Films with (111) faces: mean nearest-neighbour distance and surface energy

The following table covers 6 films with (111) faces and gives their mean nearest-neighbour distance and surface energy as calculated with AM05 in SIESTA.

| crystal | crystal structure | film | mean nearest-neighbour distance (Å) | surface energy (J/m²) |
|---|---|---|---|---|
| Cu2O(111) | Pn-3m | 7.3 Å | 1.84 | 1.0 |
| Fe(111) | bcc | 10.5 Å | 2.35 | 3.5 |
| Ni(111) | fcc | 4.0 Å | 2.40 | 2.7 |
| NiCu3(111) | Cu3Au type | 6.1 Å | 2.47 | 2.2 |
| VZn3(111) | Cu3Au type | 8.7 Å | 2.55 | 2.4 |
| Cu3Pt(111) | Cu3Au type | 6.4 Å | 2.55 | 2.0 |

The table shows no clear relation between the surface energy and the mean nearest-neighbour distance.